### Computed bulk modulus, density and density of states near the Fermi level of crystals that contain arsenic

We calculated the bulk modulus, density and density of states near the Fermi level of 14 crystals that contain arsenic. The method was PBEsol, and the program was the unnamed code. The results fill the table below. No calculation went into the mean atomic mass. The formula determines it.

| crystal | mean atomic mass (u) | bulk modulus (GPa) | density (g/cm³) | DOS within 0.2 eV of the Fermi level (states/eV per atom) |
|---|---|---|---|---|
| Al2AsP (R-3m) | 39.96 | 98.58 | 3.910 | 0.3 |
| Ni5SiAs (P4/mmm) | 56.64 | 205.94 | 8.194 | 0.6 |
| Sc2Ga2As3N (I4/mmm) | 58.52 | 97.67 | 5.571 | 0.2 |
| TiAs (rock salt) | 61.39 | 128.12 | 6.073 | 0.7 |
| Ga3As2N (Imm2) | 62.17 | 90.12 | 5.666 | 0.0 |
| Ni5GeAs (P4/mmm) | 63.00 | 197.98 | 8.863 | 0.6 |
| Ga2SbAsP2 (Imm2) | 66.35 | 50.33 | 4.936 | 0.2 |
| GaIn2AsN2 (Imm2) | 67.05 | 107.95 | 6.408 | 0.2 |
| Zr2AsN (P4/mmm) | 67.84 | 166.09 | 7.017 | 0.4 |
| AlInAs2 (Amm2) | 72.91 | 80.37 | 5.914 | 0.5 |
| NbAs (NiAs type) | 83.91 | 162.78 | 8.046 | 0.5 |
| LaAs (rock salt) | 106.92 | 71.22 | 6.226 | 0.1 |
| Hf2AsP (P6_3/mmc) | 115.72 | 146.83 | 10.521 | 0.2 |
| Ba3LaAs2 (Immm) | 116.79 | 33.66 | 5.790 | 0.8 |

Sort the crystals by density, and the bulk modulus mostly climbs along with it. LaAs and Al2AsP go against the trend. The density is 6.226 g/cm³ for LaAs and 3.910 g/cm³ for Al2AsP. But the bulk modulus is 71.22 GPa for LaAs and 98.58 GPa for Al2AsP, so it is lower for LaAs. The same happens with AlInAs2 and Sc2Ga2As3N. Of the two, AlInAs2 has the higher density (5.914 g/cm³ against 5.571 g/cm³). Its bulk modulus, though, is lower: 80.37 GPa against 97.67 GPa.